# Crystals that contain lithium: bulk modulus and effective hole mass

Using Quantum ESPRESSO 7.5 at the PBEsol level, we obtain the bulk modulus and effective hole mass for 12 crystals that contain lithium. The table below summarizes them.

| crystal | structure | bulk modulus (GPa) | hole mass (mₑ) |
|---|---|---|---|
| LiCoO2 | R-3m | 160 | 3.8 |
| Cs2LiAgCl4 | P4mm | 20 | 1.6 |
| KLiBr2 | P4/mmm | 20 | 1.0 |
| Rb3LiI4 | Pm-3m | 12 | 1.0 |
| LiI | wurtzite | 16 | 0.9 |
| LiZrAlPd | F-43m | 123 | 0.9 |
| Li8Se3S | Pm-3m | 37 | 0.6 |
| LiRuN | P6_3mc | 107 | 0.5 |
| Li3As | P6_3/mmc | 36 | 0.5 |
| BaSrLi2P2 | Imm2 | 45 | 0.3 |
| Li9BiSb2 | Immm | 32 | 0.3 |
| LiPbBr3 | cubic perovskite | 21 | 0.1 |

The data reveal no systematic link between the effective hole mass and the bulk modulus. Among these crystals, LiCoO2 has the highest bulk modulus, 160 GPa, and Rb3LiI4 the lowest, 12 GPa.